The table below collects the calculated lattice parameters c of 6 crystals of space group Cc that contain sulfur, obtained with PET-MAD-S 1.6+D3(BJ) in UPET 0.3.1. The mean atomic mass in the table is not a result of the calculations but follows from the formula.

\begin{tabular}{lrr}
\hline
crystal & mean atomic mass (u) & c (Å) \\
\hline
Sr2SeSO2 & 53.04 & 9.74 \\
MgAg2GeTeS3 & 67.06 & 8.35 \\
Hg4Se3S & 133.92 & 7.89 \\
AlAgSeS & 61.47 & 6.64 \\
AlCuSeS & 50.39 & 6.54 \\
AlAuSeS & 83.75 & 6.29 \\
\hline
\end{tabular}

Across these crystals, the lattice parameter c does not follow the mean atomic mass in any evident way. With 9.74 Å, Sr2SeSO2 has the largest lattice parameter c in the table, and AlAuSeS has the smallest, at 6.29 Å. In the series AlCuSeS 6.54 Å, AlAgSeS 6.64 Å, AlAuSeS 6.29 Å, the lattice parameter c follows no steady direction.